For 13 crystals that contain gallium, the density, volume per atom and formation energy were computed with VASP 6.6.1 using PBEsol. The values are collected in the table below. As for the mean atomic mass, it follows from the formula alone and is not a product of the calculations.

```
crystal,density (g/cm³),mean atomic mass (u),volume per atom (Å³),formation energy (eV/atom)
Al5Ga3Sb4As4 (Pm),4.524,70.68,25.9,-0.204
GaIn2As3 (Cmcm),5.718,87.35,25.4,0.021
Ga12BiSb2As3P6 (P1),5.130,70.82,22.9,-0.235
AlGa3Sb3N (Pmm2),5.578,76.93,22.9,-0.013
Ga2AsP (F-43m),4.768,61.34,21.4,-0.349
Al4Ga3As6N (R3m),4.412,55.76,21.0,-0.310
Ga3Ag2Sn (C2/m),8.095,90.60,18.6,0.045
Nb6GaIn (Pm-3),8.822,92.75,17.5,-0.104
GaIn7N8 (P3m1),6.824,61.59,15.0,-0.073
Ba3VGa3Si2O14 (P321),4.982,41.40,13.8,-2.630
La2Sc4GaInN8 (Cmmm),5.949,47.14,13.2,-1.164
Al3Ga3AsN5 (Cm),4.796,36.26,12.6,-0.717
MgGa2GeN4 (Pmm2),5.217,36.55,11.6,-0.592
```

No crystal in the table exceeds Ga3Ag2Sn in formation energy (0.045 eV/atom), and none falls below Ba3VGa3Si2O14 (−2.630 eV/atom). A higher formation energy generally goes along with a higher mean atomic mass in this table.

A comparison of GaIn2As3 with Nb6GaIn runs the other way. With 0.021 eV/atom against −0.104 eV/atom, the formation energy of GaIn2As3 is higher, while its mean atomic mass, 87.35 u against 92.75 u, is lower. A further exception is provided by GaIn7N8 and Ga12BiSb2As3P6. Although GaIn7N8 has the higher formation energy (−0.073 eV/atom against −0.235 eV/atom), its mean atomic mass is lower than that of Ga12BiSb2As3P6 (61.59 u against 70.82 u).